## Computed defect formation energy and maximum shift of a host atom for a set of hydrogen interstitials in crystals that contain sulfur

The table below lists the defect formation energy and maximum shift of a host atom of 9 hydrogen interstitials in crystals that contain sulfur. All values were calculated with PET-OMat-S+D3(BJ) in UPET.

| crystal | crystal structure | defect | defect formation energy (eV) | max. shift of a host atom (Å) |
|---|---|---|---|---|
| K3NaS2O8 | P-3m1 | H interstitial, cell of 29 atoms | 2.241 | 1.03 |
| ZnS | P4_2/mnm | H interstitial, cell of 33 atoms | 1.505 | 0.69 |
| Ga3InSe3S | P3m1 | H interstitial, cell of 33 atoms | 0.813 | 0.57 |
| In4Se3S | P3m1 | H interstitial, cell of 33 atoms | 1.038 | 0.34 |
| CuIrGeS4 | Imma | H interstitial, cell of 29 atoms | 0.804 | 0.25 |
| HfSnS4 | Imma | H interstitial, cell of 25 atoms | -0.026 | 0.23 |
| HfS2 | CdI2 type | H interstitial, cell of 28 atoms | 0.555 | 0.13 |
| Hf3Se5S | P3m1 | H interstitial, cell of 37 atoms | 0.712 | 0.11 |
| W3MoS8 | P-6m2 | H interstitial, cell of 49 atoms | 0.763 | 0.03 |

The lowest defect formation energy in this set, -0.026 eV, belongs to the H interstitial in HfSnS4, and the highest defect formation energy, 2.241 eV, belongs to the H interstitial in K3NaS2O8. When the crystals are compared in pairs, the one with the higher defect formation energy usually also has the larger maximum shift of a host atom. Not all crystals follow the trend, as the H interstitial in W3MoS8 and the H interstitial in HfSnS4 show. The defect formation energy is higher for the H interstitial in W3MoS8 (0.763 eV versus -0.026 eV), but the maximum shift of a host atom of the H interstitial in W3MoS8, 0.03 Å, is smaller than that of the H interstitial in HfSnS4, 0.23 Å. The defects are neutral, and their energies are given for atoms exchanged with the pure elements.